**Computed formation energy and volume per atom for crystals of four elements**

For 11 crystals of four elements, we calculated the formation energy and volume per atom with PBE+U, using VASP. The results are collected in the table below. The mean atomic mass is given for reference and follows from the formula, not from the calculations.

```
crystal              formation energy (eV/atom)  mean atomic mass (u)  volume per atom (Å³)
CsBa2Co2F9 (R3m)                         -3.227                    50                  15.8
SrCrOF4 (Fdd2)                           -3.158                    33                  13.8
MnZn2Cr2O8 (P2_1/c)                      -1.797                    32                  14.2
Ba3Cr2SnO9 (P6_3mc)                      -2.550                    52                  13.8
SrV2MnO8 (P2_1/m)                        -2.290                    31                  14.4
RbCrTl2O3 (Pnma)                         -1.308                    85                  21.2
Ca3ScNiO6 (R-3c)                         -2.928                    29                  12.1
Gd9W3MoP (P6_3/mmc)                       0.016                   150                  25.7
NaVCdF6 (P-31c)                          -2.951                    33                  14.0
Li4Mn3CoO8 (P2)                          -2.043                    24                   9.2
Na4MgFe3F12 (Im-3m)                      -2.871                    26                  13.6
```

Crystals with a higher mean atomic mass tend to have a larger volume per atom as well, although the trend is not strict. An example that departs from the trend is Ba3Cr2SnO9. Its mean atomic mass of 52 u lies above the 31 u of SrV2MnO8, yet its volume per atom is smaller: 13.8 Å³ against 14.4 Å³.